Calculations with SevenNet-0 in SevenNet were carried out for 16 point defects in crystals that contain phosphorus. The table gives the resulting maximum shift of a host atom and defect formation energy.

```
crystal      crystal structure                                                                     defect  max. shift of a host atom (Å)  defect formation energy (eV)
In2PN                     P3m1                                                N vacancy, cell of 35 atoms                          0.714                        -0.218
B4P3N                     Pmm2                                           B interstitial, cell of 33 atoms                          1.381                        -0.074
In5As3P2                   R3m                           As-on-P antisite (site 1 of 2), cell of 30 atoms                          0.074                        -0.032
Na3InP2O8                 C2/m                                          He interstitial, cell of 43 atoms                          0.154                         0.617
Al2Ga3As3P2                R3m                                           H interstitial, cell of 31 atoms                          0.411                         0.743
BaSrCd4P4                 C2/m                                          Cu interstitial, cell of 31 atoms                          0.342                         0.845
GaInP2                   P-4m2                                         P-on-Ga antisite, cell of 32 atoms                          0.079                         1.258
GaBP2                      R3m  Cu interstitial, +1% biaxial strain in the (0001) plane, cell of 29 atoms                          0.389                         1.463
In5As4P                    R3m                                 As vacancy (site 1 of 4), cell of 29 atoms                          0.499                         1.504
Ga2In2AsP3                Pmm2                                        In-on-As antisite, cell of 32 atoms                          0.201                         1.529
In2AsP                   P-4m2                                               As vacancy, cell of 31 atoms                          0.472                         1.596
Al3Ga2As2P3               Imm2                                        Ga-on-As antisite, cell of 30 atoms                          0.083                         1.780
GaIn3As3P                   Pm                                 As vacancy (site 2 of 3), cell of 31 atoms                          0.562                         2.041
Al5GaP6                     Cm                                 Al vacancy (site 2 of 5), cell of 35 atoms                          0.302                         3.256
Al5Ga2As5P2                R3m                                 As vacancy (site 1 of 5), cell of 41 atoms                          0.595                         3.408
TaNbP2                    Imm2                 Nb-on-P antisite (next to 2 Nb and 4 Ta), cell of 36 atoms                          0.261                         3.840
```

No clear relation between the maximum shift of a host atom and the defect formation energy can be seen in this table. Dividing the table into the 4 crystals that contain aluminium and the remainder gives mean defect formation energies of 2.297 eV and 1.197 eV, respectively. The highest defect formation energy in the table belongs to the Nb-on-P antisite in TaNbP2 (3.840 eV), the lowest to the N vacancy in In2PN (-0.218 eV).

Defect energies are stated for neutral defects, with atoms exchanged with the pure elements.